**Table of minimum direct gap and lattice parameter c for crystals of space group C2/m**

This table gives minimum direct gap and lattice parameter c for 10 crystals of space group C2/m. The values are not measured. They were calculated with HSE06, using the unnamed code.

| crystal | minimum direct gap (eV) | c (Å) |
|---|---|---|
| La2ScInO6 | 5.87 | 5.75 |
| ScAlGa2O6 | 3.61 | 4.86 |
| Pb2TeSe | 0.98 | 7.77 |
| Mg2C3 | 3.13 | 5.01 |
| Lu2ScAlO6 | 5.56 | 5.31 |
| La2ScGaO6 | 5.76 | 5.63 |
| La2ScAlO6 | 5.57 | 5.56 |
| Si | 1.11 | 6.33 |
| ScAlIn2O6 | 3.24 | 5.16 |
| Y2ScAlO6 | 5.89 | 5.37 |

Among these crystals, the minimum direct gap ranges from 0.98 eV for Pb2TeSe to 5.89 eV for Y2ScAlO6. In this table, the lattice parameter c and the minimum direct gap show no clear relation. The series La2ScAlO6 5.57 eV, La2ScGaO6 5.76 eV, La2ScInO6 5.87 eV differs in one element only, which moves down a group of the periodic table. Along the series the minimum direct gap increases at every step. Averaged over the 7 crystals that contain oxygen, the minimum direct gap is 5.07 eV. Averaged over the rest, it is 1.74 eV.